**Lattice parameter a and density for a set of crystals of space group P3m1 that contain selenium**

For 7 crystals of space group P3m1 that contain selenium, the lattice parameter a and density were calculated with SevenNet-l3i5+D3(BJ) using SevenNet, and the results are collected in the table below. It should be kept in mind that the mean atomic mass follows from the formula and is therefore not an outcome of the calculations.

```
crystal       a (Å)  density (g/cm³)  mean atomic mass (u)
MnCdSe2      4.2568             5.04                 81.32
In4TeSe2S    4.0454             5.30                 97.11
Al2Ga5InSe8  3.8034             4.73                 71.82
Ga4TeSe2S    3.7991             4.87                 74.56
Al4TeSe2S    3.7589             3.40                 53.19
W2Te3Se      3.4554             9.88                138.24
Mo4Se7S      3.2667             6.81                 80.72
```

On the whole, the density is higher where the mean atomic mass is higher. The tendency does not hold for MnCdSe2 and Mo4Se7S. The mean atomic mass is 81.32 u for MnCdSe2 and 80.72 u for Mo4Se7S, but the density of MnCdSe2, 5.04 g/cm³, is lower than the 6.81 g/cm³ of Mo4Se7S. Despite having heavier atoms, MnCdSe2 is less dense than Mo4Se7S. Density being the ratio of mean atomic mass to volume per atom, the explanation lies in the volumes: each atom of MnCdSe2 takes up 26.770 Å³, while each atom of Mo4Se7S takes up 19.683 Å³. These results do not indicate whether all of the crystals can be made. Some of them remain purely theoretical.